## Calculated gap between filled and empty levels and maximum atomic spin moment for point defects in crystals that contain fluorine

What follows are calculated gap between filled and empty levels and maximum atomic spin moment for 6 point defects in crystals that contain fluorine. I did the calculations in VASP at the PBE+D3(BJ) level.

```
crystal   crystal structure                        defect  gap between filled and empty levels (eV)  max. spin moment of an atom (μB)
TiSnF8                 Cmmm    Bi-doped, cell of 40 atoms                                      0.56                              0.26
SbOF                   Pnma    Se-doped, cell of 24 atoms                                      0.33                              0.38
BiF5                   I4/m    Mo-doped, cell of 24 atoms                                      0.00                              0.15
BiSbN2F2               C2/c  Sb vacancy, cell of 23 atoms                                      0.04                              0.63
AsPN2F4                  Cm    Si-doped, cell of 24 atoms                                      0.80                              0.24
Mg3Cl5F                P3m1   F vacancy, cell of 35 atoms                                      0.40                              0.03
```

I can't find any clear relation between gap between filled and empty levels and maximum atomic spin moment in this table. Of all the crystals here, Si-doped AsPN2F4 has the largest gap between filled and empty levels, 0.80 eV, and Mo-doped BiF5 the smallest gap between filled and empty levels, 0.00 eV.